Calculated maximum zone-centre phonon frequency without LO shift, minimum optical phonon frequency and formation energy of crystals that contain arsenic

Below are the maximum zone-centre phonon frequency without LO shift, minimum optical phonon frequency and formation energy of 15 crystals that contain arsenic. The values come from PBE calculations done in VASP, not from measurement.

| crystal | max. phonon at Γ, no LO shift (cm⁻¹) | min. optical phonon at Γ (cm⁻¹) | formation energy (eV/atom) |
|---|---|---|---|
| Al2Ga4As3P3 (P3m1) | 427.44 | 41.1 | -0.4203 |
| Na2Ca2SbAs (P4mm) | 215.84 | -55.5 | -0.7099 |
| GaSbAs2 (R3m) | 262.21 | 28.9 | -0.0012 |
| Mg2AsBr (R3m) | 332.18 | 47.6 | -0.7591 |
| LaNiIrAs2 (P4/nmm) | 250.10 | 33.1 | -0.8331 |
| In4As3P (R3m) | 295.35 | 33.4 | -0.2310 |
| Al3As2N (I-4m2) | 480.59 | 84.3 | -0.4849 |
| CoAuAs2S2 (P2_1) | 303.12 | 73.3 | -0.1736 |
| CsHg4As3 (P4/mmm) | 118.61 | 16.5 | 0.0067 |
| Al2GaAsN2 (P3m1) | 687.82 | 83.5 | -0.4343 |
| CaMgAsCl (Pmm2) | 321.13 | 64.8 | -1.2490 |
| Al2Ga3BiAs4 (R3m) | 340.16 | 29.7 | -0.2778 |
| Al3Ga2InAs6 (P31m) | 338.57 | 59.0 | -0.3861 |
| AlAsPN (R3m) | 637.68 | 118.3 | 0.0373 |
| Ga4SbAsP2 (R3m) | 342.81 | 42.2 | -0.2777 |

At the top of the range in formation energy sits AlAsPN with 0.0373 eV/atom, and at the bottom CaMgAsCl with -1.2490 eV/atom. Sorting by the minimum optical phonon frequency does not put the formation energy in any recognisable order here. Although the minimum optical phonon frequency of LaNiIrAs2 (33.1 cm⁻¹) is close to that of In4As3P (33.4 cm⁻¹), their formation energy differs clearly, -0.8331 eV/atom for LaNiIrAs2 and -0.2310 eV/atom for In4As3P.

When checking the phonon table, keep in mind that imaginary frequencies are printed with a minus sign. Finding one shows that the structure is not stable in this form.